**Computed electron affinity, band gap and mean nearest-neighbour distance for films that contain sulfur**

The 9 films that contain sulfur in the table below were treated with PBEsol in GPAW 26.7.0, and their calculated electron affinity, band gap and mean nearest-neighbour distance are listed.

| crystal | crystal structure | film | electron affinity (eV) | band gap (eV) | mean nearest-neighbour distance (Å) |
|---|---|---|---|---|---|
| Ga2S3(010) | Cc | 9.6 Å | 4.3 | 1.91 | 2.2482 |
| AlGaS3(010) | C2/m | 3.6 Å | 4.2 | 1.47 | 2.2330 |
| Ge2TeS(010) | Cm | 10.0 Å | 4.2 | 0.54 | 2.5091 |
| BiS2(001) | C2/m | 4.4 Å | 4.1 | 1.41 | 2.3895 |
| ZnS(10-10) | wurtzite | 13.1 Å | 3.7 | 2.22 | 2.2780 |
| SnPbTeS(11-20) | R3m | 4.3 Å | 3.5 | 1.18 | 2.7153 |
| CsLuS2(11-20) | R-3m | 5.9 Å | 2.1 | 1.75 | 2.7972 |
| Na2S(111) | – | 11 Å, Na at the surface | 1.6 | 2.42 | 2.8008 |
| Li2S(111) | antifluorite | 6.6 Å | 1.2 | 3.51 | 2.4324 |

The mean nearest-neighbour distance broadly decreases as the electron affinity increases across the table. This tendency is not without exceptions. Ge2TeS(010) has a larger electron affinity than ZnS(10-10) (4.2 eV against 3.7 eV), yet its mean nearest-neighbour distance is larger (2.5091 Å against 2.2780 Å). The largest mean nearest-neighbour distance in the table is that of Na2S(111) (2.8008 Å), and the smallest is that of AlGaS3(010) (2.2330 Å).